## In-plane Young's modulus and mean nearest-neighbour distance of sheets that contain aluminium from calculation

This table holds calculated values, not measured ones: the in-plane Young's modulus and mean nearest-neighbour distance of 10 sheets that contain aluminium, obtained with PET-OMat-S+D3(BJ) in UPET.

\begin{tabular}{lrr}
\hline
crystal & in-plane Young's modulus (N/m) & mean nearest-neighbour distance (Å) \\
\hline
AlB3P4 & 93.7 & 1.9154 \\
Al3Ga2InTe6 & 52.9 & 2.6085 \\
AlP & 55.1 & 2.2655 \\
Al6TeSe3S2 & 70.5 & 2.4214 \\
Al3BP4 & 66.6 & 2.0612 \\
AlGaTe2 & 57.3 & 2.5810 \\
AlBP2 & 80.3 & 1.9673 \\
Al2SeS & 74.4 & 2.3872 \\
Al3GaIn2Te6 & 49.4 & 2.6389 \\
AlInTe2 & 47.3 & 2.7110 \\
\hline
\end{tabular}

A larger mean nearest-neighbour distance usually goes with a lower in-plane Young's modulus here. Al6TeSe3S2 and AlP go against this: with 2.4214 Å against 2.2655 Å, Al6TeSe3S2 has the larger mean nearest-neighbour distance, while its in-plane Young's modulus (70.5 N/m) is higher than that of AlP (55.1 N/m). The tendency is likewise broken by Al2SeS and Al3BP4: the mean nearest-neighbour distance is larger for Al2SeS (2.3872 Å) than for Al3BP4 (2.0612 Å), but the in-plane Young's modulus is higher for Al2SeS (74.4 N/m) than for Al3BP4 (66.6 N/m). The 3 crystals that contain boron have a mean in-plane Young's modulus of 80.2 N/m, the others one of 58.1 N/m. The highest in-plane Young's modulus in the table belongs to AlB3P4, at 93.7 N/m, and the lowest to AlInTe2, at 47.3 N/m.